Calculated mean nearest-neighbour distance, density, formation energy and density of states near the Fermi level of crystals of space group P4/mmm

Here we collect calculated mean nearest-neighbour distance, density, formation energy and density of states near the Fermi level for 6 crystals of space group P4/mmm. The calculations used PBEsol and were run in VASP.

```
crystal	mean nearest-neighbour distance (Å)	density (g/cm³)	formation energy (eV/atom)	DOS within 0.2 eV of the Fermi level (states/eV per atom)
InHgO	2.42	9.713	-0.150	0.4
Sc2V2NiAu	2.70	7.832	-0.147	1.0
Ti2NiRh	2.60	7.777	-0.561	1.2
MoSiGe	2.62	7.743	-0.397	0.1
Al4NiCu3	2.52	5.899	-0.316	0.2
ReMoO6	1.88	5.824	-1.822	0.2
```

Looking at the formation energy column, the largest value is -0.147 eV/atom for Sc2V2NiAu and the smallest is -1.822 eV/atom for ReMoO6. The formation energy and the density tend to go together in this table: a higher formation energy usually comes with a higher density. Al4NiCu3 and Ti2NiRh go against this trend. Al4NiCu3 has the higher formation energy of the two (-0.316 eV/atom against -0.561 eV/atom), yet its density (5.899 g/cm³) is lower than that of Ti2NiRh (7.777 g/cm³).